**Table of change in volume per atom, distance to the site's neighbours and density of states near the Fermi level for hydrogen-doped crystals**

Calculations with r2SCAN in the unnamed code were carried out for 7 hydrogen-doped crystals, and the resulting change in volume per atom, distance to the site's neighbours and density of states near the Fermi level are tabulated below.

| crystal | crystal structure | defect | change in volume (%) | mean distance to neighbours (Å) | DOS within 0.4 eV of the Fermi level (states/eV per atom) |
|---|---|---|---|---|---|
| WN | WC type | H-doped, cell of 36 atoms | -0.379 | 2.18 | 0.44 |
| LaNiO3 | R-3c | H-doped, cell of 40 atoms | -0.151 | 1.81 | 0.11 |
| LiTi2O4 | Imm2 | H-doped, cell of 35 atoms | 0.193 | 2.08 | 0.24 |
| CuO | P4_2/mmc | H-doped, cell of 32 atoms | -1.298 | 1.80 | 0.50 |
| CsOs2O6 | Fd-3m | H-doped, cell of 36 atoms | -0.383 | 1.88 | 0.53 |
| TiIrO4 | Cmmm | H-doped, cell of 24 atoms | -0.409 | 1.94 | 0.29 |
| TaNbN2 | P-6 | H-doped, cell of 36 atoms | -0.257 | 2.14 | 0.18 |

H-doped CsOs2O6 has the highest density of states near the Fermi level of the table, 0.53 states/eV per atom, and H-doped LaNiO3 the lowest, 0.11 states/eV per atom. The density of states near the Fermi level mostly decreases as the change in volume per atom increases. This does not hold for H-doped WN and H-doped TiIrO4. The change in volume per atom of H-doped WN is larger, -0.379 % against -0.409 %, while its density of states near the Fermi level is higher, 0.44 states/eV per atom against 0.29 states/eV per atom.